### Crystals of space group Cm that contain silicon: computed density of states near the Fermi level, density, volume per atom and formation energy

The following density of states near the Fermi level, density, volume per atom and formation energy of 8 crystals of space group Cm that contain silicon were calculated with CP2K at the optB88-vdW level.

| crystal | DOS within 0.2 eV of the Fermi level (states/eV per atom) | density (g/cm³) | volume per atom (Å³) | formation energy (eV/atom) |
|---|---|---|---|---|
| ZrW3Si5 | 0.373 | 9.40 | 15.370 | -0.0690 |
| HfW3Si5 | 0.351 | 10.53 | 15.249 | -0.0897 |
| TaWSi3Ge | 0.247 | 9.68 | 14.913 | -0.0800 |
| WMoSi3Ge | 0.120 | 8.42 | 14.352 | -0.0814 |
| VWSi3Ge | 0.352 | 7.73 | 14.031 | -0.0656 |
| TiW3Si5 | 0.374 | 9.34 | 14.618 | -0.1167 |
| TaW3Si5 | 0.374 | 10.86 | 14.826 | -0.0820 |
| W2MoSi5Ge | 0.118 | 8.82 | 14.162 | -0.1062 |

In general, the density is higher where the volume per atom is larger. The tendency does not hold for ZrW3Si5 and TaW3Si5. With a larger volume per atom (15.370 Å³ against 14.826 Å³), ZrW3Si5 still has a lower density (9.40 g/cm³ against 10.86 g/cm³). The density follows from two quantities: mean atomic mass in u and volume per atom in Å³. Their ratio, multiplied by 1.6605, is the density in g/cm³. Going down the group in TiW3Si5 14.618 Å³, ZrW3Si5 15.370 Å³, HfW3Si5 15.249 Å³, the volume per atom changes direction along the way. For the 4 crystals that contain germanium, the mean volume per atom comes to 14.364 Å³, while the other crystals give 15.016 Å³.